Calculated elastic constant C11 and transverse speed of sound of crystals that contain ruthenium

Listed here are the elastic constant C11 and transverse speed of sound of 8 crystals that contain ruthenium, each value calculated with LDA in GPAW.

| crystal | structure | C11 (GPa) | transverse speed of sound (km/s) |
|---|---|---|---|
| ScRu | CsCl type | 277.1 | 2.8 |
| Al2CoRu | P4/mmm | 335.5 | 4.0 |
| CoRuSi2 | P4/mmm | 404.6 | 3.4 |
| TiTaRuW | F-43m | 413.5 | 2.5 |
| RuGe | CsCl type | 458.3 | 2.8 |
| TaRuWMo | F-43m | 469.2 | 2.8 |
| TaNbRuW | F-43m | 481.9 | 2.9 |
| RuSi | CsCl type | 552.4 | 3.7 |

Sorting the crystals by transverse speed of sound does not bring their elastic constant C11 into any recognisable order.